The table lists effective electron mass and mean nearest-neighbour distance for 13 crystals that contain lead, calculated with PBE in CP2K. The mean atomic mass needs no calculation, since the formula already fixes it.

| crystal | structure | electron mass (mₑ) | mean nearest-neighbour distance (Å) | mean atomic mass (u) |
|---|---|---|---|---|
| SiPbO4 | I-4 | 0.92 | 1.72 | 49.9 |
| SrHfTiPbO6 | I-4 | 0.85 | 2.14 | 61.7 |
| CaHf2PbO6 | Pmm2 | 0.78 | 2.13 | 70.0 |
| Ca2PbF6 | P-3m1 | 0.74 | 2.40 | 44.6 |
| BaHgPbSe3 | P-6 | 0.73 | 2.95 | 130.3 |
| SiPbO4 | P2_1 | 0.64 | 1.80 | 49.9 |
| TiSnPb2O6 | Amm2 | 0.49 | 2.03 | 67.7 |
| PbZrO3 | I4/m | 0.42 | 2.04 | 69.3 |
| HgPb3Se4 | R-3m | 0.19 | 3.05 | 142.3 |
| BaSn2PbO6 | P4/mmm | 0.18 | 2.26 | 67.8 |
| K2SnPbBr6 | P4/mmm | 0.17 | 3.20 | 88.4 |
| Cs4Sn3PbI12 | I4/m | 0.15 | 3.36 | 130.9 |
| Pb2SeS | Pmm2 | 0.15 | 2.97 | 131.4 |

In most pairs, the crystal with the larger mean nearest-neighbour distance has the smaller effective electron mass. SrHfTiPbO6 and SiPbO4 (P2_1) go against this. The mean nearest-neighbour distance is 2.14 Å for SrHfTiPbO6 and 1.80 Å for SiPbO4 (P2_1), while the effective electron mass is 0.85 mₑ for SrHfTiPbO6 and 0.64 mₑ for SiPbO4 (P2_1), so SrHfTiPbO6 has the larger effective electron mass despite its larger mean nearest-neighbour distance. The same happens for Ca2PbF6 and PbZrO3. Although Ca2PbF6 has the larger mean nearest-neighbour distance of the two (2.40 Å for Ca2PbF6, 2.04 Å for PbZrO3), its effective electron mass is larger, with 0.74 mₑ against 0.42 mₑ for PbZrO3. A close match in mean nearest-neighbour distance does not mean a close effective electron mass: BaHgPbSe3 (2.95 Å, 0.73 mₑ) and Pb2SeS (2.97 Å, 0.15 mₑ) show this. Of the crystals in the table, 4 contain tin. Their mean effective electron mass is 0.25 mₑ, and that of the others is 0.60 mₑ. Calculations of this kind do not show whether all of these crystals can be made, and some of them exist only on paper.